Band gap, effective hole mass, Young's modulus and bulk modulus of crystals that contain tellurium

The table below lists band gap, effective hole mass, Young's modulus and bulk modulus for 10 crystals that contain tellurium. All values are calculated, using LDA in CP2K 2026.2.

```
crystal               band gap (eV)  hole mass (mₑ)  Young's modulus (GPa)  bulk modulus (GPa)
CsKTe (half-Heusler)            1.8             2.4                  11.75                14.8
Zn4Te3Se (P4mm)                 0.6             0.3                  38.68                24.7
Cd2TeSe (P-4m2)                 0.3             0.1                  42.27                50.3
Al2TeSe (P6_3mc)                0.8             0.3                  42.28                28.7
Cd4Te2SeS (Pmm2)                0.3             0.1                  42.94                51.8
Al2Si2TeS (P2/m)                0.8             0.4                  44.55                37.4
ZnCd2Te3 (Imm2)                 0.8             0.2                  48.47                48.2
Ca4Te3Se (Pm-3m)                1.4             0.3                  76.08                47.0
Mo2Te3Se (P-3m1)                0.4             1.3                  81.57                46.5
Zn4TeSe2S (I-42m)               1.3             0.3                  82.04                70.1
```

I split the table. The 3 crystals that contain cadmium average 0.1 mₑ in effective hole mass. The remaining ones average 0.8 mₑ. Effective hole mass and bulk modulus tend to go opposite ways. Where the effective hole mass is larger, the bulk modulus is usually lower. Compare Mo2Te3Se with Zn4Te3Se. Mo2Te3Se has a larger effective hole mass (1.3 mₑ against 0.3 mₑ). Its bulk modulus, though, is higher: 46.5 GPa against 24.7 GPa.